Calculations with PBEsol+D3 in SIESTA gave the effective electron mass, effective hole mass and volume per atom shown here. The table contains 11 crystals that contain cadmium.

| crystal | structure | electron mass (mₑ) | hole mass (mₑ) | volume per atom (Å³) |
|---|---|---|---|---|
| Cd5Te4Se | I-4 | 0.063 | 0.157 | 32.131 |
| Mg3Cd4Te6Se | Cm | 0.124 | 0.296 | 31.706 |
| Cd3Te2S | I-4m2 | 0.075 | 0.180 | 29.419 |
| Cd5TeSe2S2 | I-4m2 | 0.076 | 0.214 | 26.728 |
| Mg4CdSe4S | Imm2 | 0.188 | 0.529 | 25.537 |
| ZnCdSe2 | P3m1 | 0.078 | 0.243 | 25.090 |
| MgCd3Se2S2 | P3m1 | 0.121 | 0.322 | 25.076 |
| Cd3SeS2 | I-4m2 | 0.104 | 0.256 | 24.815 |
| Zn3CdSe2S2 | Cmm2 | 0.128 | 0.300 | 21.881 |
| MgZn2CdO4 | Ima2 | 0.190 | 0.594 | 13.251 |
| CdSnO3 | R-3 | 0.150 | 2.355 | 13.054 |

The effective hole mass and the volume per atom tend to move in opposite directions. Where the effective hole mass is larger, the volume per atom is mostly smaller. Against the trend, the volume per atom of Mg4CdSe4S is larger than that of Cd3SeS2, at 25.537 Å³ against 24.815 Å³. This holds although the effective hole mass of Mg4CdSe4S is larger, at 0.529 mₑ against 0.256 mₑ.

Mg3Cd4Te6Se and Zn3CdSe2S2 agree closely in effective hole mass, with 0.296 mₑ and 0.300 mₑ. They differ clearly in volume per atom, with 31.706 Å³ and 21.881 Å³. Cd5Te4Se has the largest volume per atom, with 32.131 Å³. CdSnO3 has the smallest, with 13.054 Å³.